Using CP2K 2026.2 and PBE+D3(BJ), the mean nearest-neighbour distance and minimum direct gap were calculated for 9 sheets that contain chlorine, as listed in the table below.

```
crystal	form	mean nearest-neighbour distance (Å)	minimum direct gap (eV)
BiTeCl	2 layers	2.9858	1.05
CdGeCl6	2 layers	2.3793	2.39
CaHgCl4	single layer	2.7286	2.65
LiGaCl4	single layer	2.3889	3.35
LiInCl4	single layer	2.5187	3.44
MgCdCl4	single layer	2.5713	4.18
CaCdCl4	single layer	2.6832	4.20
CaZnCl4	single layer	2.5368	4.33
CaMgCl4	single layer	2.5885	5.52
```

In this table, the mean nearest-neighbour distance and the minimum direct gap show no clear relation. For the 4 crystals that contain calcium, the mean minimum direct gap is 4.17 eV, while the other crystals average 2.88 eV. The largest minimum direct gap belongs to CaMgCl4, and the smallest to BiTeCl.